### Calculated density, volume per atom and net spin moment per atom of crystals that contain lead

The table below lists the density, volume per atom and net spin moment per atom of 8 crystals that contain lead, calculated with PBE in Quantum ESPRESSO.

| crystal | structure | density (g/cm³) | volume per atom (Å³) | net moment per atom (μB) |
|---|---|---|---|---|
| MnPbO4 | Cmmm | 7.50 | 12.027 | 0.500 |
| MnCoPb | P6_3/mmc | 10.97 | 16.202 | 1.452 |
| BaRu2PbO6 | I-42m | 8.23 | 12.971 | 0.381 |
| RuPbSe4 | Cmmm | 6.42 | 26.916 | 0.000 |
| TaRuPb2O6 | Fm-3m | 10.04 | 13.109 | 0.100 |
| SrRu2PbO6 | P4/mmm | 7.83 | 12.567 | 0.375 |
| FePbO2 | P4/mmm | 8.57 | 14.294 | 0.802 |
| FePb | P2_13 | 11.10 | 19.676 | 1.263 |

Compare the density and net spin moment per atom columns: a higher density tends to go with a larger net spin moment per atom. One pair that goes against it is TaRuPb2O6 (density 10.04 g/cm³, net spin moment per atom 0.100 μB) and MnPbO4 (density 7.50 g/cm³, net spin moment per atom 0.500 μB). TaRuPb2O6 has the higher density, yet its net spin moment per atom is smaller. Among these crystals, RuPbSe4 has the lowest density (6.42 g/cm³) and FePb the highest (11.10 g/cm³).